Crystals of space group R3m: mean nearest-neighbour distances

We report the mean nearest-neighbour distances of 11 crystals of space group R3m, calculated at the PBEsol level with GPAW 26.7.0. Unlike the other columns, the mean atomic mass comes from the formula alone.

| crystal | mean nearest-neighbour distance (Å) | mean atomic mass (u) |
|---|---|---|
| AuBiSeS | 2.749 | 129.2 |
| SbAsTe2S | 2.788 | 96.8 |
| ZnCoTe2 | 2.502 | 94.9 |
| CoPtSeO | 2.049 | 87.2 |
| Ga5Sb3As2 | 2.545 | 86.4 |
| MgZnTe2 | 2.666 | 86.2 |
| Si3Pb | 2.427 | 72.9 |
| V2NiPtSi2 | 2.362 | 68.6 |
| TaCu3SeS3 | 2.329 | 68.3 |
| Zn3CdTeS3 | 2.386 | 66.5 |
| GeSn3O8 | 1.836 | 46.4 |

The data show a tendency for mean atomic mass to be higher where mean nearest-neighbour distance is larger. This does not hold for Si3Pb and CoPtSeO: Si3Pb has the larger mean nearest-neighbour distance (2.427 Å against 2.049 Å), but its mean atomic mass is lower (72.9 u against 87.2 u). Across the set, mean nearest-neighbour distance spans 1.836 Å (GeSn3O8) to 2.788 Å (SbAsTe2S).